We calculated the mean nearest-neighbour distance and band gap of 6 crystals that contain arsenic. The method was AM05, and the program was ABINIT. The results fill the table below. Unlike the other values, the mean atomic mass is fixed by the formula alone.

| crystal | structure | mean nearest-neighbour distance (Å) | mean atomic mass (u) | band gap (eV) |
|---|---|---|---|---|
| Li2As2C | I4/mmm | 2.1303 | 35 | 0.74 |
| AlAs | zinc blende | 2.4616 | 51 | 1.41 |
| Ga2AsP | P-4m2 | 2.3923 | 61 | 1.07 |
| GaAs | zinc blende | 2.4552 | 72 | 0.43 |
| InAs | zinc blende | 2.6428 | 95 | 0.00 |
| Ga2BiAs | P-4m2 | 2.5627 | 106 | 0.00 |

- In most cases, the crystal with the larger mean nearest-neighbour distance also has the higher mean atomic mass.
- The tendency does not hold for AlAs and Ga2AsP. With 2.4616 Å against 2.3923 Å, AlAs has the larger mean nearest-neighbour distance, but with 51 u against 61 u, its mean atomic mass is lower.
- The mean nearest-neighbour distance ranges from 2.1303 Å for Li2As2C up to 2.6428 Å for InAs.
- The mean nearest-neighbour distance moves up and down in the series AlAs 2.4616 Å, GaAs 2.4552 Å, InAs 2.6428 Å, even though each step only replaces one element with the next one down the same group.

The band gaps here come from AM05. Such values are usually smaller than measured ones.